For 6 crystals that contain lutetium, the following table gives the minimum direct gaps as calculated with MS2 in VASP 6.6.1. Before these calculations, the crystal structures are relaxed with PBEsol. The formula fixes the mean atomic mass, so this column does not depend on the calculations.

| crystal | structure | mean atomic mass (u) | minimum direct gap (eV) |
|---|---|---|---|
| LuY2N3 | P-3m1 | 66 | 0.76 |
| Lu2O3 | P-3m1 | 80 | 4.53 |
| LuVO4 | I4_1/a | 48 | 2.83 |
| Lu2Ti2O7 | Fd-3m | 51 | 3.04 |
| LuTaO4 | P2_1 | 70 | 3.54 |
| LuOF | R-3m | 70 | 5.27 |

- LuOF has the largest minimum direct gap in the table, 5.27 eV, and LuY2N3 has the smallest, 0.76 eV.
- Where the minimum direct gap is larger, the mean atomic mass is mostly higher too.
- LuVO4 and LuY2N3 go against this tendency: LuVO4 has the larger minimum direct gap (2.83 eV against 0.76 eV), yet its mean atomic mass is lower (48 u against 66 u).